I calculated the maximum gap near the Fermi level and change in volume per atom of 10 point defects in crystals that contain silicon with LDA in CP2K 2026.2. The results are in the table.

```
crystal   crystal structure                                                               defect  max. gap near the Fermi level (eV)  change in volume (%)
Si7Ge                  Pmm2                                            P-doped, cell of 32 atoms                                 0.4                  -1.2
ZnSiAsP                  Cc                                           Al-doped, cell of 32 atoms                                 1.1                   0.7
Si                     R-3m                       12.5% P, −2% biaxial strain in the (111) plane                                 0.3                  -1.0
CdSiP2                I-42d                                           Ni-doped, cell of 32 atoms                                 0.7                  -0.9
Si7SnC8                 R3m                                                             4.76% Ga                                 0.5                   0.7
Si3GeO8                Cmmm                                                             8.33% Sb                                 2.5                   4.4
SiC                wurtzite  N-doped, +1.5% biaxial strain in the (0001) plane, cell of 36 atoms                                 2.3                  -0.6
Si7GeSn2                 Cm                                                              7.14% B                                 0.2                  -4.3
Si3Ge2                   Cm                                           As-doped, cell of 30 atoms                                 0.4                   0.2
Si2GeSn                 R3m                                            P-doped, cell of 28 atoms                                 0.3                  -0.4
```

The change in volume per atom ranges from -4.3 % for Si7GeSn2 with 7.14% B to 4.4 % for Si3GeO8 with 8.33% Sb. On the whole, the maximum gap near the Fermi level is larger where the change in volume per atom is larger. Compare Si7SnC8 with 4.76% Ga with N-doped SiC: change in volume per atom 0.7 % against -0.6 %, maximum gap near the Fermi level 0.5 eV against 2.3 eV. The change in volume per atom of Si7SnC8 with 4.76% Ga is larger, and still its maximum gap near the Fermi level is smaller.